**Calculated band gaps for crystals that contain sulfur**

Calculated band gaps for 9 crystals that contain sulfur (PBE, SIESTA). Geometries: taken from a prior relaxation with PBEsol. The column of mean atomic mass was worked out from the formulae, not calculated.

```json
[
  {"crystal": "ScPb2PS6", "structure": "Fm-3m", "band gap (eV)": 0.00, "mean atomic mass (u)": 68.3},
  {"crystal": "TaVS2", "structure": "R-3m", "band gap (eV)": 0.00, "mean atomic mass (u)": 74.0},
  {"crystal": "NbPS", "structure": "Immm", "band gap (eV)": 0.00, "mean atomic mass (u)": 52.0},
  {"crystal": "Ag6WGeS8", "structure": "Pm", "band gap (eV)": 0.78, "mean atomic mass (u)": 72.5},
  {"crystal": "Ag2S", "structure": "Cmcm", "band gap (eV)": 1.23, "mean atomic mass (u)": 82.6},
  {"crystal": "MnZnS2", "structure": "Cm", "band gap (eV)": 1.41, "mean atomic mass (u)": 46.1},
  {"crystal": "YTlS2", "structure": "R-3m", "band gap (eV)": 1.45, "mean atomic mass (u)": 89.4},
  {"crystal": "LaNbPb2S2O4", "structure": "Pmm2", "band gap (eV)": 1.46, "mean atomic mass (u)": 77.4},
  {"crystal": "TiSO5", "structure": "Pnma", "band gap (eV)": 2.18, "mean atomic mass (u)": 22.8}
]
```

In this table the band gap and the mean atomic mass show no clear relation.